For 19 crystals that contain magnesium, we collect here the density and volume per atom as calculated with PET-OMAD-S+D3(BJ) using UPET. Note on the columns: the mean atomic mass is derived from the formula, not from the calculations.

```
crystal      structure  mean atomic mass (u)  density (g/cm³)  volume per atom (Å³)
Mg2PCl           P-6m2                    29            2.212                  21.6
Mg2SeS           P-4m2                    40            2.818                  23.5
MgSiN2            P3m1                    20            3.133                  10.7
MgZnCl4           P2/m                    39            3.145                  20.4
Mg4H2O5          P-3m1                    16            3.255                   8.3
Mg4AsBr5         P-62m                    57            3.461                  27.4
MgZn2S3           P3m1                    42            3.530                  19.7
Mg2ZnSi3N6          Cm                    24            3.723                  10.5
Mg3CdO4           Amm2                    31            3.915                  13.2
Mg4Se3S          Pm-3m                    46            4.056                  18.7
MgZnSe2            R3m                    62            4.388                  23.4
Mg3ZnO4           C2/m                    25            4.547                   9.2
Mg2Cd2Te3Se         Cm                    92            4.952                  30.8
Mg2Cd2Te3Se       Fmm2                    92            4.954                  30.8
MgZn5Te3Se3       P3m1                    81            5.378                  25.0
Mg2Cd3Hg3S8       P222                    78            5.465                  23.6
KLaMgTeO6        F-43m                    43            5.662                  12.5
MgCdSn2O6           R3                    47            6.577                  11.9
MgWO4             P2/c                    45            7.000                  10.8
```

Although Mg2SeS and Mg2Cd3Hg3S8 are almost identical in volume per atom (23.5 Å³ versus 23.6 Å³), they differ noticeably in mean atomic mass (40 u versus 78 u). Looking down the table, the crystals with a larger volume per atom mostly show a higher mean atomic mass as well. Still, there are departures from the trend, such as Mg2PCl and MgCdSn2O6. Here Mg2PCl has the larger volume per atom, at 21.6 Å³ against 11.9 Å³, while its mean atomic mass is lower, at 29 u against 47 u. On average, the volume per atom comes to 11.0 Å³ for the 6 crystals that contain oxygen and to 22.0 Å³ for the others.

Not all of these crystals need be possible to make, and calculations of this kind cannot settle the question. Some exist only on paper.